The table below lists longitudinal speed of sound and Debye temperature for 16 crystals of space group R-3m, calculated with SevenNet-0+D3(BJ) in SevenNet 0.13.0. The mean atomic mass needs no calculation, since it follows from the formula of each crystal.

```
crystal      longitudinal speed of sound (km/s)  elastic Debye temperature (K)  mean atomic mass (u)
TiSiO4                                    8.962                          476.4                    23
ScAl6InN8                                 9.044                          833.4                    27
Sc4AlN5                                   9.510                          784.1                    28
SnSiO4                                    7.162                          370.0                    35
In4Si3GeO14                               7.266                          567.0                    38
Y4HfSi3O14                                7.788                          625.1                    38
ScGa6InN8                                 6.706                          532.4                    43
Y4Zr3HfO14                                6.929                          529.9                    47
KNa4LiSb2                                 3.388                          191.8                    48
Cs2CdS2O6                                 2.986                          171.9                    49
La3YZr4O14                                6.737                          500.4                    50
Y6ScInN8                                  6.691                          512.0                    50
Zr3Hf2O10                                 6.792                          528.1                    53
RbKSn2O3                                  3.187                          225.6                    59
KNa4AgSb2                                 2.837                          133.9                    60
Cs2CdTe2O6                                3.426                          212.0                    66
```

ScAl6InN8 has the highest Debye temperature here, at 833.4 K, and KNa4AgSb2 the lowest, at 133.9 K. There is a tendency for longitudinal speed of sound and Debye temperature to go up together, with some exceptions. The tendency does not hold for TiSiO4 and ScGa6InN8. Although TiSiO4 has the higher longitudinal speed of sound, 8.962 km/s compared with 6.706 km/s, its Debye temperature of 476.4 K is lower than the 532.4 K of ScGa6InN8. SnSiO4 likewise does not follow the pattern when set beside Y6ScInN8. With 7.162 km/s against 6.691 km/s, its longitudinal speed of sound is higher, while its Debye temperature is lower: 370.0 K for SnSiO4 and 512.0 K for Y6ScInN8. Taking the 3 crystals that contain potassium separately, their mean Debye temperature comes to 183.8 K, while the others average 511.0 K.

Whether all of these crystals can be made is not something these calculations can tell. Some exist only on paper.